For 7 crystals of four elements, I calculated the density and Poisson's ratio with LDA in SIESTA 5.4.2, and the results are in the table below.

```
crystal    structure  density (g/cm³)  Poisson's ratio
Sr2TiIrO6     P4/mmm             7.29            0.291
YSc2InN4      P4/mmm             5.96            0.228
ZnCdHgS3        P3m1             5.95            0.407
SiGeSn2O8      I-4m2             5.84            0.329
BaSrTi2O6      Fm-3m             5.80            0.232
TiSnSe3S          Cm             5.36            0.298
GeSnSe2S2       P3m1             5.36            0.299
```

Take SiGeSn2O8 and BaSrTi2O6. Their density is almost equal (5.84 g/cm³ against 5.80 g/cm³), while their Poisson's ratio differs clearly (0.329 against 0.232). The density and the Poisson's ratio don't seem to be related in any clear way here. On average, the density is 5.52 g/cm³ for the 3 crystals that contain tin and 6.25 g/cm³ for the others.